Using PBE+D3 in SIESTA 5.4.2, we calculated the band gaps of 7 crystals of two elements, which the table below summarizes. All structures used here were relaxed beforehand with r2SCAN. The column of mean atomic mass is determined by the formula, not by the calculations.

<table>
<tr><th>crystal</th><th>structure</th><th>band gap (eV)</th><th>mean atomic mass (u)</th></tr>
<tr><td>ZnP2</td><td>P2_1/c</td><td>0.767</td><td>42.44</td></tr>
<tr><td>Na3Sb</td><td>P6_3/mmc</td><td>0.493</td><td>47.68</td></tr>
<tr><td>Na2S</td><td>antifluorite</td><td>2.576</td><td>26.01</td></tr>
<tr><td>SiC</td><td>P3m1</td><td>1.805</td><td>20.05</td></tr>
<tr><td>Mg3P2</td><td>Pn-3m</td><td>1.053</td><td>26.97</td></tr>
<tr><td>GaAs</td><td>Pa-3</td><td>0.000</td><td>72.32</td></tr>
<tr><td>HgP2</td><td>P2_1/c</td><td>0.252</td><td>87.51</td></tr>
</table>

Values of the band gap lie between 0.000 eV, for GaAs, and 2.576 eV, for Na2S. Crystals with a higher mean atomic mass tend to have a smaller band gap. The trend does not hold for Na2S and SiC. Although the mean atomic mass of Na2S is higher (26.01 u compared with 20.05 u), its band gap is larger, at 2.576 eV against 1.805 eV.